## Computed volumes per atom of crystals of space group P4_2/mmc that contain sulfur

Using VASP 6.6.1 at the PBEsol level, we obtain the volumes per atom of 9 crystals of space group P4_2/mmc that contain sulfur, listed in the table. The mean atomic mass does not come from the calculations. It follows from the formula.

```
crystal   volume per atom (Å³)  mean atomic mass (u)
SnS                       25.5                  75.4
MnCoS                     13.1                  48.6
PtS                       18.3                 113.6
CsRbSCl6                  27.8                  51.5
PdS                       18.4                  69.2
SbS2F                     27.7                  51.2
NiS                       15.3                  45.4
PbS                       30.8                 119.6
CuS                       17.5                  47.8
```

The table shows a tendency for the mean atomic mass to increase with the volume per atom. CsRbSCl6 departs from this tendency. Its volume per atom is larger than that of PtS (27.8 Å³ against 18.3 Å³), but its mean atomic mass is lower (51.5 u against 113.6 u).